The following table gathers 9 crystals of space group R32, together with their minimum optical phonon frequency, formation energy and mean nearest-neighbour distance as calculated at the MACE-MPA-0 level in MACE.

| crystal | min. optical phonon at Γ (cm⁻¹) | formation energy (eV/atom) | mean nearest-neighbour distance (Å) |
|---|---|---|---|
| Ta3Nb3Si2 | 95 | −0.368 | 2.618 |
| CsLiNb2S6 | −153 | −0.813 | 2.553 |
| CdSnO3 | 75 | −1.548 | 2.133 |
| LaIn2SbO6 | −170 | −1.978 | 2.193 |
| RbLiNb2O6 | −241 | −2.476 | 2.134 |
| CaZrGa2O6 | −245 | −2.535 | 2.014 |
| NaLiNb2O6 | −204 | −2.574 | 2.050 |
| LaAl2AsO6 | −231 | −2.643 | 1.987 |
| SrSc2PbO6 | −132 | −2.673 | 2.126 |

On the whole, the mean nearest-neighbour distance rises along with the formation energy: where the formation energy is higher, the mean nearest-neighbour distance is usually larger too. Not every pair follows the trend. Compare CaZrGa2O6 and SrSc2PbO6: the formation energy is −2.535 eV/atom for CaZrGa2O6 and −2.673 eV/atom for SrSc2PbO6, while the mean nearest-neighbour distance is 2.014 Å and 2.126 Å, so here the mean nearest-neighbour distance is smaller for the crystal whose formation energy is higher. As for the mean nearest-neighbour distance, the two ends of the range are marked by Ta3Nb3Si2 with 2.618 Å and by LaAl2AsO6 with 1.987 Å.

In the table of phonon frequencies, a negative entry is the usual way of writing an imaginary frequency, and whenever one appears it tells us that the structure is not stable in the form we gave it.